# Calculated effective hole mass and density of crystals of space group Pm that contain phosphorus

Below are the effective hole mass and density of 15 crystals of space group Pm that contain phosphorus. They come from PBEsol calculations in Quantum ESPRESSO 7.5.

```
crystal       hole mass (mₑ)  density (g/cm³)
Ga5InAs3P3             0.312             4.87
AlGa7As5P3             0.143             4.70
AlIn7AsP7              0.137             4.66
AlGa2InAs2P2           0.196             4.52
AlIn3P4                0.226             4.29
AlGa2InAsP3            0.184             4.23
AlGaIn2P4              0.207             4.13
Al2Ga2AsP3             0.221             3.59
Al3GaAs2P2             0.254             3.49
YAlGa2P4               0.957             3.48
B4PN3                  0.294             3.32
Ca12As3PN4             0.293             3.18
Al3InP4                0.371             3.08
Al4PN3                 0.381             3.01
Ca12AsP3N4             0.375             2.86
```

A trend links the two properties. When the effective hole mass is larger, the density is usually lower. Compare Ga5InAs3P3 with AlGaIn2P4. The effective hole mass of Ga5InAs3P3 is larger, at 0.312 mₑ against 0.207 mₑ. But its density is higher, at 4.87 g/cm³ against 4.13 g/cm³.